### Table: work function and density of states near the Fermi level of films that contain hafnium

The following 6 films that contain hafnium were calculated with WC in SIESTA. The table gives their work function and density of states near the Fermi level. All structures had previously been relaxed with r2SCAN.

```
crystal          crystal structure    film  work function (eV)  DOS within 0.2 eV of the Fermi level (states/eV per atom)
ZrHfCo4Si4(010)               C2/m   3.7 Å               4.543                                                      0.941
HfCoNiSi2(010)                C2/m   5.5 Å               4.460                                                      0.914
HfWO4(010)                    Cmmm  13.9 Å               3.425                                                      0.630
HfCo4Ge6(001)                I-42m  12.8 Å               4.872                                                      0.451
HfTaNbC3(010)                 Imm2  11.2 Å               3.373                                                      0.413
HfTiN2(010)                   Pmmn   6.6 Å               2.339                                                      0.365
```

Crystals with a higher density of states near the Fermi level tend to have a larger work function as well, though not without exception. HfCoNiSi2(010) is an exception to this: its density of states near the Fermi level is higher than that of HfCo4Ge6(001) (0.914 states/eV per atom against 0.451 states/eV per atom), yet its work function is smaller (4.460 eV against 4.872 eV). A mean work function of 4.625 eV is found for the 3 crystals that contain cobalt. The other crystals average 3.046 eV.